Table of outward shift of the neighbours and maximum shift of a host atom for point defects in crystals that contain molybdenum

This table gives outward shift of the neighbours and maximum shift of a host atom for 9 point defects in crystals that contain molybdenum. They were computed in the unnamed plane-wave code at the PBEsol level.

| crystal | crystal structure | defect | mean outward shift of neighbours (Å) | max. shift of a host atom (Å) |
|---|---|---|---|---|
| CaMo2PbO8 | I-4 | Ca-on-Mo antisite (site 2 of 2), cell of 24 atoms | 0.45 | 0.60 |
| Na2MoO4 | spinel | Na vacancy, cell of 27 atoms | 0.10 | 0.14 |
| MoSeO | P2_13 | Mo-on-Se antisite, cell of 24 atoms | 0.04 | 0.33 |
| WMo8 | I4/mmm | Mo vacancy (next to 8 Mo), cell of 26 atoms | -0.01 | 0.02 |
| W4Mo3 | I4/mmm | W vacancy (next to 8 Mo), cell of 34 atoms | -0.02 | 0.02 |
| HfMoN2 | P-6m2 | Hf-on-Mo antisite, cell of 36 atoms | 0.05 | 0.06 |
| W6Mo | C2/m | W vacancy (next to 1 Mo and 7 W), cell of 27 atoms | -0.03 | 0.04 |
| WMoC2 | Pmm2 | W vacancy, cell of 31 atoms | 0.10 | 0.11 |
| MoB2 | P6_3/mmc | B vacancy (site 3 of 3), cell of 47 atoms | -0.08 | 0.08 |

At 0.45 Å, the outward shift of the neighbours of the Ca-on-Mo antisite in CaMo2PbO8 is the largest in the table. The smallest is that of the B vacancy in MoB2, at -0.08 Å. Crystals with a larger maximum shift of a host atom mostly have a larger outward shift of the neighbours as well. The B vacancy in MoB2 departs from this pattern relative to the Mo vacancy in WMo8. Its maximum shift of a host atom is larger, 0.08 Å against 0.02 Å, while its outward shift of the neighbours is smaller, -0.08 Å against -0.01 Å. The same holds for the Mo-on-Se antisite in MoSeO and the W vacancy in WMoC2: although the maximum shift of a host atom of the Mo-on-Se antisite in MoSeO is larger, at 0.33 Å against 0.11 Å for the W vacancy in WMoC2, the outward shift of the neighbours of the Mo-on-Se antisite in MoSeO is smaller, at 0.04 Å against 0.10 Å. The mean outward shift of the neighbours is 0.20 Å for the 3 crystals that contain oxygen and 0.00 Å for the others.